**Density and mean nearest-neighbour distance for a set of crystals that contain molybdenum**

For 14 crystals that contain molybdenum, the density and mean nearest-neighbour distance were calculated with optB88-vdW, using CP2K 2026.2, and are given in the following table. Unlike the other columns, the mean atomic mass is obtained from the formula and not from calculation.

```
crystal       structure  mean atomic mass (u)  density (g/cm³)  mean nearest-neighbour distance (Å)
InMo          CsCl type                   105              9.4                                 2.89
W3Mo              Fm-3m                   162             16.8                                 2.75
NbW2MoSi6Ge2         Pm                    73              8.2                                 2.64
WMoSi3Ge             Pm                    73              8.4                                 2.62
WMoSi4             Cmme                    65              7.8                                 2.61
WMoSe4             Pmmn                    99              7.6                                 2.56
Mo4TeSe4S3         P3m1                    77              6.1                                 2.53
ReMoP2I2         Pmc2_1                   100              7.0                                 2.52
MoP             WC type                    63              7.2                                 2.47
TaW2MoS8           P3m1                    75              6.6                                 2.44
WMo3S8             Imm2                    61              5.5                                 2.43
ZrMoC2             R-3m                    53              7.6                                 2.24
TiNbMoN3           Amm2                    46              7.5                                 2.18
MoO3               Cmcm                    36              4.7                                 1.81
```

With respect to the mean nearest-neighbour distance, the extremes are InMo at 2.89 Å and MoO3 at 1.81 Å. The mean nearest-neighbour distance and the density tend to rise together across the table.

A counterexample is provided by Mo4TeSe4S3 and ZrMoC2. The mean nearest-neighbour distance is 2.53 Å for Mo4TeSe4S3 and 2.24 Å for ZrMoC2, so that of Mo4TeSe4S3 is larger. The density is 6.1 g/cm³ for Mo4TeSe4S3 and 7.6 g/cm³ for ZrMoC2, so that of Mo4TeSe4S3 is lower. The tendency is also violated by TaW2MoS8 relative to TiNbMoN3. With 2.44 Å, the mean nearest-neighbour distance of TaW2MoS8 is larger than the 2.18 Å of TiNbMoN3, whereas the density of TaW2MoS8 is lower, at 6.6 g/cm³ against 7.5 g/cm³.